Here I collect 8 point defects in crystals that contain magnesium and give their change in volume per atom and distance to the site's neighbours, each calculated with PET-OMat-S+D3(BJ) using UPET 0.3.1.

| crystal | crystal structure | defect | change in volume (%) | mean distance to neighbours (Å) |
|---|---|---|---|---|
| MgZnSe2 | R-3m | Br-doped, cell of 52 atoms | 0.4 | 2.86 |
| MgZn3O4 | P-43m | Cu-doped, cell of 32 atoms | -0.3 | 1.99 |
| MgAl2Se2S2 | R-3m | 25% I, −2.4% biaxial strain in the (0001) plane | 1.0 | 2.81 |
| KMgF3 | cubic perovskite | Rb-doped, cell of 35 atoms | 0.8 | 2.87 |
| MgTe | I4/mmm | 3.7% Sb, +1.5% biaxial strain in the (001) plane | 0.4 | 3.02 |
| MgBr2 | CdI2 type | 11.1% In, −0.5% biaxial strain in the (0001) plane | 0.9 | 2.84 |
| MgCl2 | CdI2 type | Ga-doped, cell of 27 atoms | 0.8 | 2.59 |
| MgZnCl4 | P-4m2 | 3.12% Se | 0.6 | 2.39 |

I find the largest distance to the site's neighbours for MgTe with 3.7% Sb, 3.02 Å, and the smallest for Cu-doped MgZn3O4, 1.99 Å. The distance to the site's neighbours and the change in volume per atom do not appear to be related in any clear way here. The 3 crystals that contain zinc have a mean distance to the site's neighbours of 2.41 Å, the others one of 2.83 Å.